### Calculated band gaps of crystals of space group P6_3mc

In the table that follows, 11 crystals of space group P6_3mc are listed together with their band gaps, as calculated with HSE03 in VASP 6.6.1. Prior to these calculations, the structures had been relaxed with PBE. The column of mean atomic masses is derived from the formulae and does not depend on the calculations.

| crystal | mean atomic mass (u) | band gap (eV) |
|---|---|---|
| ZrSiC2 | 35.8 | 1.15 |
| SnC | 65.4 | 1.34 |
| GeSiC2 | 31.2 | 2.51 |
| AlPO4 | 20.3 | 6.76 |
| TiSiC2 | 25.0 | 1.50 |
| ZrSi2C3 | 30.6 | 1.15 |
| Si2GeC3 | 27.5 | 2.60 |
| AlBiO4 | 50.0 | 1.99 |
| TiSiO4 | 23.3 | 5.37 |
| HfSiC2 | 57.6 | 1.57 |
| VAlO4 | 23.7 | 4.49 |

As a rule, though not without exceptions, the crystals with the larger band gaps are those with the lower mean atomic masses. The tendency does not hold for HfSiC2 and ZrSi2C3. Here HfSiC2 has the larger band gap (1.57 eV, against 1.15 eV for ZrSi2C3), but its mean atomic mass, 57.6 u, is higher than the 30.6 u found for ZrSi2C3. Averaged over the 4 crystals that contain oxygen, the band gap amounts to 4.65 eV. For the rest of the table the corresponding mean is 1.69 eV.